Crystals of space group P6_3/mmc: bulk moduli

For 8 crystals of space group P6_3/mmc, bulk moduli were calculated with LDA using the unnamed plane-wave code. The results are listed below. Mean atomic mass comes directly from the chemical formula, not from the calculations.

| crystal | bulk modulus (GPa) | mean atomic mass (u) |
|---|---|---|
| NbC | 329 | 52.5 |
| TaRu3 | 319 | 121.0 |
| RhB | 314 | 56.9 |
| ZrC | 245 | 51.6 |
| Ta2GaC | 222 | 110.9 |
| CuIn | 95 | 89.2 |
| MgZn2 | 82 | 51.7 |
| CsCdBr3 | 20 | 97.0 |

Knowing bulk modulus gives no clear indication of mean atomic mass for these crystals.